The following table collects the density of states near the Fermi level, substitution energy and change in volume per atom for 10 rhenium-doped crystals. Every entry comes from a calculation with PBEsol in the unnamed plane-wave code.

| crystal | crystal structure | defect | DOS within 0.4 eV of the Fermi level (states/eV per atom) | substitution energy (eV) | change in volume (%) |
|---|---|---|---|---|---|
| MnAl12 | Im-3 | Re-doped, cell of 52 atoms | 0.295 | −0.37 | 0.68 |
| Pd | fcc | Re-doped, cell of 27 atoms | 1.492 | −0.22 | −0.15 |
| Ni | fcc | Re-doped, cell of 27 atoms | 1.490 | 0.07 | 1.28 |
| Mn2Al | I4/mmm | Re-doped, cell of 27 atoms | 0.781 | 0.33 | 1.75 |
| Co | hcp | Re-doped, cell of 36 atoms | 1.034 | 0.35 | 0.51 |
| PtSi | Pnma | Re-doped, cell of 32 atoms | 0.246 | 0.69 | −0.34 |
| MoP | WC type | Re-doped, cell of 36 atoms | 0.382 | 0.84 | −0.16 |
| MoN | P6_3mc | Re-doped, cell of 32 atoms | 0.389 | 1.43 | −0.10 |
| Ge | diamond | Re-doped, cell of 32 atoms | 0.216 | 3.23 | −0.19 |
| NbN | NiAs type | Re-doped, cell of 36 atoms | 0.205 | 3.79 | −0.34 |

In most rows, the change in volume per atom is larger when the density of states near the Fermi level is higher. This is a tendency rather than a strict rule. Compare Re-doped Pd and Re-doped MnAl12. Re-doped Pd has the higher density of states near the Fermi level, 1.492 states/eV per atom against 0.295 states/eV per atom. But its change in volume per atom, −0.15 %, is smaller than the 0.68 % of Re-doped MnAl12.

The density of states near the Fermi level alone does not settle the change in volume per atom. For Re-doped Pd and Re-doped Ni, the density of states near the Fermi level is 1.492 states/eV per atom and 1.490 states/eV per atom, nearly equal, but the change in volume per atom is −0.15 % and 1.28 %. Of all the crystals listed, Re-doped Pd has the highest density of states near the Fermi level, 1.492 states/eV per atom, while Re-doped NbN has the lowest, 0.205 states/eV per atom. Each defect is neutral, and any atom added or removed is exchanged with its pure element.